This table holds calculated values of the density of states near the Fermi level and formation energy for 9 crystals that contain niobium, obtained with PBE in GPAW 26.7.0. The formula fixes the mean atomic mass, so this column does not depend on the calculations.

| crystal | mean atomic mass (u) | DOS within 0.2 eV of the Fermi level (states/eV per atom) | formation energy (eV/atom) |
|---|---|---|---|
| HfNbO4 (I-4m2) | 56 | 0.7 | -2.9221 |
| Nb2WCN2 (P3m1) | 68 | 0.2 | -0.7793 |
| SrNbRu2Si2 (P4mm) | 73 | 0.8 | -0.3128 |
| TaNbCN (Imm2) | 75 | 0.5 | -0.7271 |
| NbNi2Ge (Pmmn) | 71 | 0.9 | -0.3272 |
| Ta2NbRu3 (P4/mmm) | 126 | 0.8 | -0.2821 |
| TiTa3NbC5 (Imm2) | 74 | 0.3 | -0.7303 |
| TiTaNbN3 (Imm2) | 61 | 0.4 | -1.2116 |
| Ta3NbC4 (P4/mmm) | 85 | 0.3 | -0.6528 |

In most cases, a crystal with a higher formation energy also has a higher mean atomic mass. The tendency does not hold for SrNbRu2Si2 and TaNbCN. With -0.3128 eV/atom against -0.7271 eV/atom, SrNbRu2Si2 has the higher formation energy, yet its mean atomic mass is lower: 73 u against 75 u. The formation energy ranges from -2.9221 eV/atom for HfNbO4 to -0.2821 eV/atom for Ta2NbRu3.